Calculations with PET-OMat-S in UPET were carried out for 6 crystals of space group P6_422 that contain oxygen. The table gives the resulting lattice parameter a and density. The mean atomic mass listed in the table is not a result of the calculations but follows directly from the chemical formula.

```
crystal  a (Å)  mean atomic mass (u)  density (g/cm³)
CO2       4.29                    15             2.94
SiO2      5.10                    20             2.37
FePO4     5.37                    25             2.53
TiO2      5.77                    27             2.18
GeO2      5.42                    35             3.45
SnO2      6.03                    50             3.60
```

In general, the mean atomic mass is higher where the lattice parameter a is larger, with some exceptions. One departure from the trend concerns TiO2 and GeO2. With a lattice parameter a of 5.77 Å, TiO2 lies above GeO2 at 5.42 Å, but its mean atomic mass, 27 u, is lower than that of GeO2, 35 u. No crystal in the table exceeds the lattice parameter a of SnO2, which is 6.03 Å, and none falls below that of CO2, which is 4.29 Å.